In what follows, 9 crystals with the half-Heusler structure are compared by their static permittivity and lattice parameter a, all calculated with LDA in VASP.

```
crystal,static relative permittivity,a (Å)
HfNF,27.05,5.06
TiPtSi,23.00,5.81
TiPtGe,23.82,5.88
CaClF,13.80,6.03
TiPtSn,25.14,6.12
HfRhSb,21.33,6.19
HfPtSn,19.56,6.27
CsKO,11.21,6.59
BaClF,12.13,6.74
```

As a rule, the static permittivity tends to be lower where the lattice parameter a is larger. Against this tendency, TiPtSn has a larger lattice parameter a than TiPtSi (6.12 Å against 5.81 Å) but a higher static permittivity (25.14 against 23.00).